# Point defects in crystals that contain nitrogen: calculated change in volume per atom and distance to the site's neighbours

We calculated the change in volume per atom and distance to the site's neighbours of 7 point defects in crystals that contain nitrogen with r2SCAN+SOC in the unnamed code. The table gives the values.

```
crystal  crystal structure                      defect  change in volume (%)  mean distance to neighbours (Å)
Ti2N                rutile                    6.25% Hf                  1.65                           2.1568
ZrN              rock salt  Nb-doped, cell of 32 atoms                 -0.69                           2.3047
Hf3N4                I-43d  As-doped, cell of 28 atoms                 11.66                           2.7222
ScN              rock salt  Ca-doped, cell of 54 atoms                  0.94                           2.3561
NbN                WC type  Ge-doped, cell of 36 atoms                  0.19                           2.3560
Sc2InN3               Immm                      10% Zr                  0.55                           2.2474
TaN                WC type   C-doped, cell of 36 atoms                  0.37                           2.2221
```

Within this set, knowing the change in volume per atom of a crystal said little about its distance to the site's neighbours. The change in volume per atom ranged from -0.69 % for Nb-doped ZrN to 11.66 % for As-doped Hf3N4, so these two crystals had the smallest and the largest change in volume per atom in the set.